Calculated gap between filled and empty levels, change in volume per atom and distance to the site's neighbours for phosphorus-doped crystals that contain oxygen

This table lists the gap between filled and empty levels, change in volume per atom and distance to the site's neighbours of 6 phosphorus-doped crystals that contain oxygen, as calculated with PBE in VASP.

| crystal | crystal structure | defect | gap between filled and empty levels (eV) | change in volume (%) | mean distance to neighbours (Å) |
|---|---|---|---|---|---|
| GeSn3O8 | Immm | P-doped, cell of 24 atoms | 0.00 | 6.860 | 2.346 |
| Mg3SeO2 | P-3m1 | P-doped, cell of 24 atoms | 0.00 | 7.651 | 2.432 |
| Nb2O5 | C2/c | P-doped, cell of 28 atoms | 0.00 | 4.020 | 1.662 |
| Mg2CdO3 | P-3m1 | P-doped, cell of 24 atoms | 0.00 | 6.697 | 2.456 |
| MgZn3O4 | Pmm2 | P-doped, cell of 32 atoms | 0.07 | 3.923 | 2.321 |
| Li2NbAsO6 | R3 | P-doped, cell of 40 atoms | 2.75 | -1.806 | 1.747 |

- Of all entries, P-doped Mg2CdO3 has the largest distance to the site's neighbours, at 2.456 Å, and P-doped Nb2O5 the smallest, at 1.662 Å.
- Distance to the site's neighbours and change in volume per atom tend to rise together here: a larger change in volume per atom mostly comes with a larger distance to the site's neighbours.
- Compared with P-doped Mg2CdO3, P-doped GeSn3O8 has the larger change in volume per atom (6.860 % against 6.697 %), yet its distance to the site's neighbours, at 2.346 Å against 2.456 Å, is smaller.
- Distance to the site's neighbours averages 2.403 Å among the 3 crystals that contain magnesium and 1.918 Å among the others.